Calculated values of density, mean nearest-neighbour distance and longitudinal speed of sound follow for 18 crystals of space group P3m1. Method: PET-OMAD-S. Program: UPET.

| crystal | density (g/cm³) | mean nearest-neighbour distance (Å) | longitudinal speed of sound (km/s) |
|---|---|---|---|
| AlWN2 | 9.0 | 1.89 | 6.470 |
| Hg4Te2SeS | 7.9 | 2.68 | 2.780 |
| Zr3Hf3Al6C10 | 6.9 | 2.13 | 7.525 |
| Ga2InAs2N | 5.7 | 2.26 | 4.229 |
| TiNb2Mo3N6 | 8.4 | 2.16 | 8.311 |
| InAg2Au | 12.1 | 2.87 | 3.326 |
| GaIn2As2P | 5.2 | 2.49 | 4.306 |
| SiSnC2 | 5.4 | 1.98 | 7.544 |
| CsKSn2P2 | 4.3 | 2.85 | 3.381 |
| BeCd2Se3 | 5.4 | 2.43 | 3.868 |
| ZrTiNbN3 | 7.2 | 2.17 | 7.804 |
| PdPtSbAs | 10.9 | 2.66 | 3.721 |
| AlIn5N6 | 6.5 | 2.09 | 5.718 |
| In2CS | 5.5 | 2.28 | 4.518 |
| Si7Sn5 | 4.3 | 2.48 | 4.648 |
| Ge2SnTe2Se | 6.3 | 2.85 | 3.415 |
| Al6Cu3Ir | 6.1 | 2.46 | 5.768 |
| TaWMoN3 | 13.6 | 2.17 | 6.255 |

As a rule, though with exceptions, a crystal with a larger mean nearest-neighbour distance here has a lower longitudinal speed of sound. Not every pair follows the tendency. TiNb2Mo3N6 has a larger mean nearest-neighbour distance than AlWN2 (2.16 Å and 1.89 Å), but its longitudinal speed of sound is higher (8.311 km/s and 6.470 km/s). The same holds for ZrTiNbN3 compared with AlIn5N6. The mean nearest-neighbour distance of ZrTiNbN3, 2.17 Å, is larger than the 2.09 Å of AlIn5N6, yet its longitudinal speed of sound, 7.804 km/s, is higher than 5.718 km/s. Taking the 3 crystals that contain selenium, the longitudinal speed of sound averages 3.354 km/s, against 5.568 km/s for the remainder.